For 10 crystals of space group R3, the band gaps were calculated with LDA in VASP 6.6.1. The values are given below. Geometries: relaxed earlier with PBE+D3(BJ). Mean atomic masses are taken from the formulas, not from the calculations.

```
crystal    band gap (eV)  mean atomic mass (u)
Pt3SeS5             0.00                    92
CrWGe2Te6           0.00                   115
Pt3Se5S             0.00                   112
Sn3Se5S             0.33                    87
Hf3TeS5             0.46                    91
Li2NbPS6            0.66                    33
ZnGeBr6             1.20                    77
SnSb2O6             1.26                    51
MgGeBr6             1.29                    72
TiPbCl6             1.90                    58
```

The mean atomic mass and the band gap tend to move in opposite directions. Against the tendency, the band gap of MgGeBr6 is larger than that of Li2NbPS6 (1.29 eV against 0.66 eV), although MgGeBr6 has the higher mean atomic mass (72 u against 33 u). The 3 crystals that contain selenium have a mean band gap of 0.11 eV, the others one of 0.97 eV.